**Crystals that contain hafnium: formation energy and electron–phonon coupling constant**

Each row is one of 9 crystals that contain hafnium, and the columns give its formation energy and electron–phonon coupling constant as calculated with PBEsol using the unnamed plane-wave code.

```
crystal   structure  formation energy (eV/atom)  electron–phonon coupling λ
HfTi3N4      P4/mmm                      -1.885                       0.821
Hf2CN         P-3m1                      -1.309                       0.489
HfTi2VN4       Pmm2                      -1.623                       0.475
Hf3CuN4       Pm-3m                      -1.373                       0.396
Hf4O          Pm-3m                      -1.096                       0.390
HfSi2          Fddd                      -0.618                       0.338
HfCu2Si2     I4/mmm                      -0.443                       0.297
ZrHfC2       P4/nmm                      -0.969                       0.173
HfB2         P6/mmm                      -1.082                       0.124
```

The formation energy ranges from -1.885 eV/atom for HfTi3N4 up to -0.443 eV/atom for HfCu2Si2. As a rule, the larger the electron–phonon coupling constant, the lower the formation energy, though not without exceptions. HfB2 and HfSi2 break the rule: HfSi2 has a larger electron–phonon coupling constant (0.338 against 0.124) and still a higher formation energy (-0.618 eV/atom against -1.082 eV/atom).